For 8 crystals of space group P2_1/m that contain selenium, band gaps were calculated with LDA using FLEUR MaX-R8.1. The results are tabulated below. All structures had been relaxed with rev-vdW-DF2 before these calculations. Mean atomic masses are taken from the formulas, not from the calculations.

```
crystal    mean atomic mass (u)  band gap (eV)
GeSnSe2                   87.32            0.5
Mo2Te3Se                 108.95            0.6
PtSnSe4                  104.95            0.2
Ge2SeS                    64.07            0.9
HfPtSe4                  114.91            0.4
TiSnTeSe3                 88.52            0.0
Ge2TeSe                   87.96            0.2
HfTiTeSe3                 98.48            0.0
```

The 4 crystals that contain tellurium have a mean band gap of 0.2 eV, the others one of 0.5 eV. The band gap and the mean atomic mass show no clear relation in this table. The band gaps here come from LDA, which usually gives smaller values than measurement.